Below are work function and density of states near the Fermi level of 11 films with (110) faces, all computed with optB88-vdW in CP2K 2026.2. Structures were relaxed beforehand with PBE.

| crystal | crystal structure | film | work function (eV) | DOS within 0.2 eV of the Fermi level (states/eV per atom) |
|---|---|---|---|---|
| Pt3Ir(110) | P4/mmm | 7.9 Å | 5.9 | 1.603 |
| W4Mo(110) | C2/m | 8.5 Å | 4.6 | 0.780 |
| Ti3Mo4(110) | C2/m | 4.2 Å | 4.5 | 1.440 |
| MoSiGe(110) | I4mm | 7.0 Å | 4.4 | 0.712 |
| Hf2CuPt(110) | P4/mmm | 9.4 Å | 4.3 | 0.938 |
| ZrTiSi4(110) | F222 | 8.6 Å | 4.2 | 0.641 |
| LiGa2Ru(110) | Heusler | 4.3 Å | 4.0 | 0.570 |
| TiTaC2(110) | P4/mmm | 6.6 Å | 4.0 | 0.269 |
| LuPtBi(110) | half-Heusler | 11.8 Å | 4.0 | 0.199 |
| Ti2CN(110) | P4/mmm | 10.7 Å | 3.8 | 0.338 |
| ZrN(110) | rock salt | 11.4 Å | 3.1 | 0.429 |

A larger work function tends to go with a higher density of states near the Fermi level. LuPtBi(110) and ZrN(110) break the pattern. The work function of LuPtBi(110) is larger (4.0 eV against 3.1 eV), but its density of states near the Fermi level is lower (0.199 states/eV per atom against 0.429 states/eV per atom). Of all entries, Pt3Ir(110) has the highest density of states near the Fermi level (1.603 states/eV per atom) and LuPtBi(110) the lowest (0.199 states/eV per atom).